For 9 point defects in crystals that contain nitrogen, gap between filled and empty levels and maximum atomic spin moment were computed with Quantum ESPRESSO at the PBEsol level and are collected below.

```
crystal      crystal structure                                                                             defect  gap between filled and empty levels (eV)  max. spin moment of an atom (μB)
Al5GaN6                   P31m                                         Al vacancy (site 2 of 2), cell of 35 atoms                                      0.26                              0.45
Al2PN                     P3m1                P vacancy, −2% biaxial strain in the (0001) plane, cell of 35 atoms                                      0.00                              0.06
AlGa2N3                   Imm2                                                       Al vacancy, cell of 29 atoms                                      0.44                              0.44
SrSi6N8                   Imm2                                                          C-doped, cell of 30 atoms                                      0.62                              0.34
AlBN2                     P3m1  B vacancy (site 2 of 2), −2% biaxial strain in the (0001) plane, cell of 31 atoms                                      0.00                              0.20
TiSiN2O                     Cc                                                                           16.7% Cl                                      0.11                              0.28
BN                           –                                                  Si-doped, sheet, cell of 32 atoms                                      0.76                              0.15
La2Si3N4O3             P-42_1m                                                                            8.33% B                                      0.17                              0.12
Al3Ga3In2N8                 Pm                                                         Mn-doped, cell of 32 atoms                                      0.07                              3.00
```

Across these crystals, maximum atomic spin moment does not follow gap between filled and empty levels in any evident way. Crystals that contain aluminium (5 in total) have a mean gap between filled and empty levels of 0.15 eV, against 0.41 eV for the others.